Effective hole mass, ionisation energy and effective electron mass of sheets that contain sulfur, calculated values

The table lists 10 sheets that contain sulfur. For each, the effective hole mass, ionisation energy and effective electron mass come from r2SCAN+rVV10 calculations run in VASP.

```
crystal            form  hole mass (mₑ)  ionisation energy (eV)  electron mass (mₑ)
BiSbTe2S   single layer           0.292                   5.350                0.11
Sn2SeS     single layer           0.151                   4.766                0.14
GaInS2         2 layers           6.386                   6.527                0.22
SnS2           5 layers           2.693                   7.020                0.38
WMoSe2S2   single layer           0.497                   5.710                0.43
PtSnSe2S2  single layer           0.513                   6.273                0.45
GeSnS3     single layer           1.802                   5.860                0.51
Mo2SeS3        2 layers           1.327                   5.885                0.55
MgSnP2S6   single layer           0.829                   5.841                0.67
SnPS3          2 layers           0.518                   5.886                0.73
```

The effective hole mass ranges from 0.151 mₑ for Sn2SeS to 6.386 mₑ for GaInS2. In most cases, the crystal with the higher ionisation energy also has the larger effective hole mass. PtSnSe2S2 and GeSnS3 go against this. The ionisation energy of PtSnSe2S2 is higher (6.273 eV against 5.860 eV), but its effective hole mass is smaller (0.513 mₑ against 1.802 mₑ).